### The density of states near the Fermi level, maximum shift of a host atom and outward shift of the neighbours of point defects in crystals that contain nitrogen

The 8 point defects in crystals that contain nitrogen in the table below are compared by their density of states near the Fermi level, maximum shift of a host atom and outward shift of the neighbours. Every entry is a calculated value, obtained with PBEsol as implemented in VASP.

| crystal | crystal structure | defect | DOS within 0.4 eV of the Fermi level (states/eV per atom) | max. shift of a host atom (Å) | mean outward shift of neighbours (Å) |
|---|---|---|---|---|---|
| Ta4CN | P-3m1 | C-on-N antisite, cell of 24 atoms | 0.3 | 0.0 | 0.00 |
| TaMo3N4 | P-6m2 | Mo-on-Ta antisite, cell of 32 atoms | 0.4 | 0.0 | -0.01 |
| Zr2Hf2C3N | R3m | C-on-N antisite, cell of 32 atoms | 0.2 | 0.0 | -0.01 |
| Hf2CN | R-3m | N vacancy, cell of 27 atoms | 0.2 | 0.1 | 0.06 |
| HfMoN2 | P-6m2 | N vacancy (next to 2 Hf and 3 Mo), cell of 31 atoms | 0.5 | 0.1 | 0.07 |
| Zr4CN3 | P4/mmm | Zr vacancy (site 3 of 3), +2.4% biaxial strain in the (001) plane, cell of 31 atoms | 0.3 | 0.1 | 0.09 |
| HfTi3N4 | P4/mmm | Ti vacancy (site 1 of 2), cell of 31 atoms | 0.4 | 0.1 | 0.07 |
| AlIn3SbN3 | Pmm2 | Sb-on-Al antisite, cell of 32 atoms | 0.1 | 0.5 | 0.48 |

Broadly speaking, maximum shift of a host atom and outward shift of the neighbours increase together in this table.